## A table of minimum direct gap and electron affinity for films that contain selenium

We calculated the minimum direct gap and electron affinity of 9 films that contain selenium with LDA, using VASP, and collected the results in the table. Before these calculations, the structures had been relaxed with a different method, PBEsol.

| crystal | crystal structure | film | minimum direct gap (eV) | electron affinity (eV) |
|---|---|---|---|---|
| Pb5SeS4(010) | Immm | 8.9 Å | 0.73 | 3.9 |
| NaInSe2(11-20) | R-3m | 7.9 Å | 1.71 | 3.9 |
| Zn3SeS2(100) | Imm2 | 7.7 Å | 2.18 | 3.9 |
| ZnSe(10-10) | wurtzite | 10.4 Å | 1.61 | 4.2 |
| Hg2SeS(11-20) | P3m1 | 4.3 Å | 1.39 | 4.3 |
| Sc2GeTe2Se2(100) | Imm2 | 8.4 Å | 0.55 | 4.4 |
| Hg6Te5Se(010) | Cm | 6.8 Å | 0.64 | 4.5 |
| AgAuSe2(010) | – | 8 Å, Ag at the surface | 0.27 | 4.6 |
| HgSe(10-10) | P3_121 | 6.1 Å | 0.71 | 4.8 |

Where the minimum direct gap is larger, the electron affinity is usually smaller. An exception is ZnSe(10-10): its minimum direct gap is larger than that of Pb5SeS4(010) (1.61 eV against 0.73 eV), yet its electron affinity is larger (4.2 eV against 3.9 eV). Averaged over the 3 crystals that contain mercury, the electron affinity is 4.5 eV. The remaining crystals average 4.2 eV.